Crystals that contain carbon compared by mean nearest-neighbour distance, density and formation energy

For 16 crystals that contain carbon, the table gives the mean nearest-neighbour distance, density and formation energy as calculated with r2SCAN in VASP 6.6.1.

| crystal | structure | mean nearest-neighbour distance (Å) | density (g/cm³) | formation energy (eV/atom) |
|---|---|---|---|---|
| Zr2Hf2CN3 | Cm | 2.264 | 10.2 | -1.821 |
| Ta6CN2 | P-31c | 2.164 | 15.4 | -0.939 |
| ZrTa4C5 | R-3m | 2.243 | 12.7 | -0.812 |
| Nb4SiCN2 | I4/mmm | 2.261 | 7.4 | -0.480 |
| Ti2Mo2C3 | R3m | 2.127 | 6.7 | -0.420 |
| TaSi2C3 | I-4m2 | 1.936 | 6.5 | -0.011 |
| Y2MgC2 | P-6m2 | 2.330 | 4.1 | 0.049 |
| Cd4CI4 | I4/mmm | 2.803 | 6.8 | 0.072 |
| Si3GeC2 | P6_3mc | 1.975 | 3.8 | 0.200 |
| Si3Ge2C | P3m1 | 2.150 | 3.8 | 0.318 |
| Nb3GeSnC3 | Pmm2 | 2.151 | 6.3 | 0.328 |
| Si8PbC | R3m | 2.254 | 3.7 | 0.370 |
| Ge3C | Imm2 | 2.024 | 5.6 | 0.417 |
| Sn2CS | P6_3/mmc | 2.548 | 6.5 | 0.515 |
| SiSn3C2 | Cm | 2.057 | 5.8 | 0.654 |
| CaC6 | Pm-3m | 1.530 | 2.9 | 1.990 |

The formation energy ranges from -1.821 eV/atom for Zr2Hf2CN3 to 1.990 eV/atom for CaC6. Crystals with a higher density mostly have a lower formation energy.

Compare Sn2CS and Si3GeC2. The density of Sn2CS is higher, 6.5 g/cm³ against 3.8 g/cm³, but its formation energy is higher: 0.515 eV/atom against 0.200 eV/atom. Splitting the table, we find a mean formation energy of -1.080 eV/atom among the 3 crystals that contain nitrogen and 0.282 eV/atom among the remaining ones.